**Log entry: effective electron mass and band gap of crystals that contain zinc**

This entry collects 8 crystals that contain zinc. For each one I list the effective electron mass and band gap, calculated in VASP at the r2SCAN level.

| crystal | electron mass (mₑ) | band gap (eV) |
|---|---|---|
| Zn2Sn2As3P (C2) | 0.04 | 0.53 |
| Zn3CdO4 (I-42m) | 0.13 | 0.69 |
| CsLiZnF4 (P4/mmm) | 0.55 | 4.66 |
| ZnCd3Se4 (P2_1) | 0.10 | 1.21 |
| Sc2ZnSnN4 (Pm) | 0.20 | 1.20 |
| Zr2Zn4SiGeN8 (P1) | 0.38 | 2.74 |
| ZnCd2Hg2Te5 (R3m) | 0.04 | 0.35 |
| Zn2PHS5 (P-1) | 1.34 | 2.63 |

I see a tendency for the band gap to be larger where the effective electron mass is larger. I note Zn3CdO4 as an exception. Against ZnCd3Se4, it has the larger effective electron mass (0.13 mₑ against 0.10 mₑ), while its band gap is smaller (0.69 eV against 1.21 eV). Averaged over the 3 crystals that contain cadmium, the effective electron mass is 0.09 mₑ. For the rest it is 0.50 mₑ.